This table summarises the maximum gap near the Fermi level and maximum atomic spin moment of 13 point defects in crystals that contain silicon. Each value comes from a PBE0@PBE calculation run in GPAW 26.7.0. Before these calculations, all structures had been relaxed with PBE.

| crystal | crystal structure | defect | max. gap near the Fermi level (eV) | max. spin moment of an atom (μB) |
|---|---|---|---|---|
| Si5GeN8 | I-4 | Bi-doped, cell of 56 atoms | 2.1 | 0.1 |
| Si2GeN4 | Pm | Sb-doped, cell of 28 atoms | 2.0 | 0.2 |
| LiSiNO | Pca2_1 | Li-on-Si antisite, cell of 32 atoms | 4.9 | 0.4 |
| SiSn3O8 | Cmmm | N-doped, cell of 24 atoms | 3.4 | 0.3 |
| Mg2SiGeN4 | Pc | Bi-doped, cell of 32 atoms | 1.8 | 0.1 |
| MgZnSi2N4 | P2_1 | 12.5% C | 2.5 | 0.2 |
| Si3N4 | P31c | C-doped, cell of 28 atoms | 3.4 | 0.2 |
| Si3Ge3N8 | Cc | N vacancy (site 4 of 8), cell of 27 atoms | 1.8 | 0.1 |
| SiSnC2 | P3m1 | C interstitial, cell of 37 atoms | 1.9 | 0.2 |
| ZrHfSi2O8 | I-4m2 | 12.5% N | 3.0 | 0.3 |
| SiO2 | P4_12_12 | Si vacancy, cell of 23 atoms | 3.8 | 0.6 |
| SnSiO4 | C222_1 | Si vacancy, cell of 23 atoms | 3.7 | 0.6 |
| Si2GeO6 | C2 | B-doped, cell of 36 atoms | 5.2 | 0.2 |

Crystals with a larger maximum gap near the Fermi level generally have a larger maximum atomic spin moment as well, although the trend is not without exceptions. For B-doped Si2GeO6 and N-doped SiSn3O8 the pattern is reversed: B-doped Si2GeO6 has the larger maximum gap near the Fermi level (5.2 eV vs 3.4 eV) but the smaller maximum atomic spin moment (0.2 μB vs 0.3 μB).